Here are the mean nearest-neighbour distance and effective hole mass of 17 crystals that contain silver, as obtained from PBEsol calculations with VASP.

```
crystal         structure  mean nearest-neighbour distance (Å)  hole mass (mₑ)
LiAgH2               R-3m                                 1.75            0.12
AlGa3Ag4Te4Se4         C2                                 2.53            0.13
BeAg2SnSe4            I-4                                 2.37            0.18
AgAu3Hg4Te4I4          Pm                                 2.71            0.25
GaCd2AgS4          Pmn2_1                                 2.37            0.37
K2AgBiCl6           Fm-3m                                 2.85            0.38
YAgSO                 R3m                                 2.38            0.52
Al2CuAgS4           I-42m                                 2.30            0.54
KAg3Br4             Pm-3m                                 2.93            0.63
InAg7S4              C2/m                                 2.39            0.64
Cs2CuAgO2            C2/m                                 2.24            0.77
CuAg2PS4              I-4                                 2.21            0.81
LiCdAgSiSe4           I-4                                 2.40            0.88
Ag5BiS4            Cmc2_1                                 2.49            0.99
Li2AgCl3             Immm                                 2.54            1.33
Ag3SeNO3              R3c                                 1.86            1.40
LiTa2AgO6             R-3                                 2.02            1.53
```

The extremes of the mean nearest-neighbour distance are KAg3Br4 at 2.93 Å and LiAgH2 at 1.75 Å. In this table the mean nearest-neighbour distance and the effective hole mass show no clear relation. Compare BeAg2SnSe4 and LiCdAgSiSe4: almost equal in mean nearest-neighbour distance (2.37 Å vs. 2.40 Å), yet the effective hole mass differs clearly (0.18 mₑ vs. 0.88 mₑ).